### Calculation results for crystals that contain platinum, bulk modulus, density and Debye temperature

This table holds calculated bulk modulus, density and Debye temperature for 9 crystals that contain platinum. The method was MACE-MPA-0, run in MACE.

\begin{tabular}{lrrrr}
\hline
crystal & structure & bulk modulus (GPa) & density (g/cm³) & elastic Debye temperature (K) \\
\hline
Zn5Pt3 & Pmm2 & 132.96 & 12.8 & 233 \\
Cu5Pt & C2/m & 149.15 & 11.2 & 313 \\
MnFe5Co2NiPt & Pm & 167.21 & 9.6 & 349 \\
Fe3NiCuPt & Pm & 169.11 & 10.6 & 350 \\
Co2Ni2PtSi10 & R3m & 172.01 & 5.7 & 406 \\
Al2CoPt3 & P4mm & 173.32 & 13.8 & 264 \\
Fe2Ni2Pt & Cm & 186.55 & 11.3 & 353 \\
PtRh2 & R32 & 232.04 & 15.2 & 321 \\
Co21Pt2B6 & Fm-3m & 244.16 & 9.6 & 480 \\
\hline
\end{tabular}

For PtRh2, the density is 15.2 g/cm³. No other crystal here reaches that. At the other end stands Co2Ni2PtSi10, with 5.7 g/cm³. Crystals with a higher Debye temperature mostly have a lower density. Check Fe2Ni2Pt and MnFe5Co2NiPt for yourself. Fe2Ni2Pt has the higher Debye temperature (353 K, against 349 K for MnFe5Co2NiPt), yet its density (11.3 g/cm³) is higher than that of MnFe5Co2NiPt (9.6 g/cm³). The mean density is 9.3 g/cm³ for the 4 crystals that contain nickel. It is 12.5 g/cm³ for the remaining ones.